Survey of films that contain molybdenum with respect to surface energy and mean nearest-neighbour distance

The table below lists the surface energy and mean nearest-neighbour distance of 9 films that contain molybdenum, calculated with MACE-MPA-0 in MACE.

| crystal | crystal structure | film | surface energy (J/m²) | mean nearest-neighbour distance (Å) |
|---|---|---|---|---|
| WMo2(010) | Fmmm | 6.7 Å | 2.96 | 2.7078 |
| MoGe2(001) | Pnma | 17.1 Å | 1.96 | 2.6044 |
| MoSiGe(100) | I4mm | 11.4 Å | 2.09 | 2.5807 |
| Ti2MoSi6(001) | C222 | 13.0 Å | 1.71 | 2.5556 |
| ZrIr2MoSi2(100) | Pmn2_1 | 3.8 Å | 2.23 | 2.4960 |
| W3MoSi8(010) | Cmmm | 3.9 Å | 2.19 | 2.4949 |
| Mo2N(10-11) | R-3m | 7.4 Å | 1.76 | 2.0999 |
| Ti2Mo2CN3(100) | Imm2 | 4.3 Å | 2.28 | 2.0313 |
| MoSiC2(11-20) | P6_3mc | 6.1 Å | 2.10 | 1.8772 |

In this table, the surface energy shows no clear dependence on the mean nearest-neighbour distance. At the two ends of the range in surface energy are Ti2MoSi6(001), with 1.71 J/m², and WMo2(010), with 2.96 J/m².